# Change in volume per atom and substitution energy of point defects in crystals that contain sulfur

This table holds change in volume per atom and substitution energy for 12 point defects in crystals that contain sulfur. The values come from r2SCAN+rVV10 calculations in the unnamed code.

```
crystal    crystal structure                      defect  change in volume (%)  substitution energy (eV)
Cu2ZnSnS4              I-42m   P-doped, cell of 32 atoms                 -1.82                       1.9
CdAg2SiS4             Pmn2_1  Cu-doped, cell of 32 atoms                 -2.69                       1.4
Ge4TeSeS2                 Pm  Bi-doped, cell of 32 atoms                  0.30                       1.1
WMo3Te4S4               P3m1  Cl-doped, cell of 48 atoms                  0.49                       0.8
PbSbS2Br                C2/m  Cl-doped, cell of 30 atoms                  2.25                      -0.2
Hg3TeS2                 P3m1  Zn-doped, cell of 24 atoms                 -2.10                      -1.0
Ga2S3                     Cc  Pb-doped, cell of 30 atoms                  3.38                       2.2
Mo2Te3S                 P3m1  As-doped, cell of 24 atoms                 -1.54                       0.3
Pd2Te2SeS               P3m1   I-doped, cell of 36 atoms                  3.20                       0.2
ZrP2S6                P4_2/m  Sn-doped, cell of 36 atoms                  3.13                       1.9
GaS                 P6_3/mmc  Al-doped, cell of 32 atoms                  0.11                      -0.5
Cu3AsS4               Pmn2_1  Ni-doped, cell of 32 atoms                 -0.49                       0.3
```

Across these entries, substitution energy and change in volume per atom vary without a clear connection. The change in volume per atom ranges from -2.69 % for Cu-doped CdAg2SiS4 to 3.38 % for Pb-doped Ga2S3. Defect energies are given for neutral defects, with atoms exchanged with the pure elements.